**Table of electron affinity, minimum direct gap and ionisation energy for films with (11-20) faces**

The table below lists the electron affinity, minimum direct gap and ionisation energy of 9 films with (11-20) faces, calculated with revPBE+D3(BJ) in VASP. All structures had been relaxed with PBE before these calculations were made.

```
crystal,crystal structure,film,electron affinity (eV),minimum direct gap (eV),ionisation energy (eV)
MgZnSeS(11-20),P3m1,6.0 Å,3.221,2.78,6.00
Zn2SeS(11-20),R3m,4.0 Å,3.185,2.70,5.89
Ge3Sn(11-20),R3m,"4.2 Å, H-capped",3.278,1.91,4.88
Cd2SeS(11-20),P3m1,8.6 Å,4.097,1.79,5.89
AlGaInAs3(11-20),P3m1,8.3 Å,3.785,1.22,5.00
AlBAs2(11-20),R3m,7.4 Å,4.288,1.03,5.03
In2SbP(11-20),R3m,8.9 Å,3.850,0.91,4.76
GaIn2SbAs2(11-20),P3m1,6.6 Å,4.277,0.74,4.72
AlInAs2(11-20),R3m,6.3 Å,4.565,0.64,5.07
```

At one end of the electron affinity range stands AlInAs2(11-20) with 4.565 eV. At the other end stands Zn2SeS(11-20) with 3.185 eV. Crystals with a larger electron affinity tend to have a smaller minimum direct gap. An exception: MgZnSeS(11-20) has a larger electron affinity than Zn2SeS(11-20) (3.221 eV and 3.185 eV), but the minimum direct gap of MgZnSeS(11-20), 2.78 eV, is larger than that of Zn2SeS(11-20), 2.70 eV. Of the crystals in the table, 4 contain arsenic. Their mean electron affinity is 4.229 eV, against 3.526 eV for the others.